**Crystals of four elements compared by Debye temperature and elastic constant C33**

Below are the Debye temperature and elastic constant C33 of 11 crystals of four elements. Each value was computed with SevenNet-0 in SevenNet.

<table>
<tr><th>crystal</th><th>elastic Debye temperature (K)</th><th>C33 (GPa)</th></tr>
<tr><td>RbTlSnF6 (P3m1)</td><td>156</td><td>29</td></tr>
<tr><td>KBa4Sb3O (I4/mcm)</td><td>138</td><td>34</td></tr>
<tr><td>ZnAg2PbS4 (I-42m)</td><td>134</td><td>62</td></tr>
<tr><td>Li2NbAsO6 (R3)</td><td>373</td><td>94</td></tr>
<tr><td>ScGa2InS6 (R3)</td><td>282</td><td>105</td></tr>
<tr><td>MgPbSeS (R3m)</td><td>239</td><td>111</td></tr>
<tr><td>Sr2CuTeO6 (I4/m)</td><td>312</td><td>125</td></tr>
<tr><td>ScAlBi2O6 (P-6m2)</td><td>333</td><td>217</td></tr>
<tr><td>Sr2HfTaO6 (P4/mmm)</td><td>426</td><td>309</td></tr>
<tr><td>SrHf2SnO6 (P4/mmm)</td><td>452</td><td>324</td></tr>
<tr><td>ZrHfCN (P4/mmm)</td><td>516</td><td>506</td></tr>
</table>

As a rule, a higher elastic constant C33 goes with a higher Debye temperature, though not in every case. ZnAg2PbS4 and RbTlSnF6 run against this tendency. Although the elastic constant C33 of ZnAg2PbS4 is higher, 62 GPa as against 29 GPa, its Debye temperature (134 K) is lower than that of RbTlSnF6 (156 K).